Listed here are 8 films that contain phosphorus with their minimum direct gap, ionisation energy and electron affinity, each obtained from a PBE calculation in Quantum ESPRESSO 7.5.

\begin{tabular}{lrrrrr}
\hline
crystal & crystal structure & film & minimum direct gap (eV) & ionisation energy (eV) & electron affinity (eV) \\
\hline
AlGaPN(11-20) & P3m1 & 10.6 Å & 0.43 & 5.055 & 4.6 \\
Ga2SbP(110) & – & 9 Å, P at the surface & 0.48 & 4.875 & 4.6 \\
Ga3SbP2(110) & – & 12 Å, Sb at the surface & 0.65 & 4.087 & 3.8 \\
Al3Ga3Sb3As2P(10-10) & P31m & 18.8 Å & 0.81 & 4.516 & 4.0 \\
InBP2(11-20) & P3m1 & 7.3 Å & 1.01 & 4.841 & 4.2 \\
AlIn4P5(100) & I-4 & 9.3 Å & 1.15 & 4.387 & 3.3 \\
Ca4AsPI2(010) & C2/m & 10.9 Å & 1.20 & 3.729 & 2.6 \\
Al5SbAs3P(11-20) & R3m & 4.1 Å & 1.95 & 5.571 & 3.7 \\
\hline
\end{tabular}

Ranked by minimum direct gap, Al5SbAs3P(11-20) stands at the top with 1.95 eV and AlGaPN(11-20) at the bottom with 0.43 eV. Looking across the table, minimum direct gap tends to fall as electron affinity rises, although the trend is not strict. Against this trend, InBP2(11-20) has a larger electron affinity than Ga3SbP2(110) (4.2 eV and 3.8 eV), but its minimum direct gap of 1.01 eV is larger than the 0.65 eV of Ga3SbP2(110). The 4 crystals that contain gallium have a mean minimum direct gap of 0.59 eV, and the others one of 1.33 eV.